# Crystals of space group C2/m: minimum direct gaps

For 7 crystals of space group C2/m, the table gives minimum direct gaps as calculated with mBJ in VASP. All structures come from an earlier relaxation with r2SCAN, a different method. Mean atomic masses are taken from the formula and are not results of the calculations.

```
crystal     mean atomic mass (u)  minimum direct gap (eV)
MgV2O6                     24.69                      3.5
V2ZnO6                     29.25                      2.7
MgAs2O6                    30.02                      4.8
Sc2AlGa2N5                 32.64                      2.4
TaAlO4                     45.32                      5.7
Tl2CO3                     78.13                      3.6
GeSnTe2                   111.63                      0.4
```

At the top of the range, TaAlO4 reaches a minimum direct gap of 5.7 eV. At the bottom stands GeSnTe2 with 0.4 eV. In this table the minimum direct gap and the mean atomic mass show no clear relation.